### Results for crystals that contain platinum: band gaps

The table lists 9 crystals that contain platinum with their band gaps. We calculated these values with G0W0@PBE, using VASP. Structural relaxation preceded these calculations and used PBE. Unlike the other columns, the mean atomic mass comes from the formula.

| crystal | structure | mean atomic mass (u) | band gap (eV) |
|---|---|---|---|
| TiPtSn | half-Heusler | 120.6 | 1.0 |
| HfPtSn | half-Heusler | 164.1 | 1.2 |
| ZrPtSn | half-Heusler | 135.0 | 1.2 |
| TiPtGe | half-Heusler | 105.2 | 1.2 |
| ZrPtGe | half-Heusler | 119.6 | 1.4 |
| HfPtSi | half-Heusler | 133.9 | 1.6 |
| Cs2PtI3Cl3 | R3m | 105.3 | 3.1 |
| Cs2PtCl6 | Fm-3m | 74.8 | 4.5 |
| K2PtF6 | P-3m1 | 43.0 | 6.5 |

- The band gap reaches its maximum of 6.5 eV for K2PtF6. Its minimum, 1.0 eV, belongs to TiPtSn.
- A larger band gap usually goes with a lower mean atomic mass in this set.
- Compare HfPtSi with TiPtGe. The band gap is larger for HfPtSi (1.6 eV against 1.2 eV). The mean atomic mass is higher for HfPtSi (133.9 u against 105.2 u).
- The comparison of HfPtSn with TiPtSn gives another counterexample. For HfPtSn, the band gap is 1.2 eV, and for TiPtSn, it is 1.0 eV. Despite the larger band gap, HfPtSn has a mean atomic mass of 164.1 u, which is higher than the 120.6 u of TiPtSn.
- For the 3 crystals that contain tin, the band gap averages 1.1 eV. For the others, it averages 3.0 eV.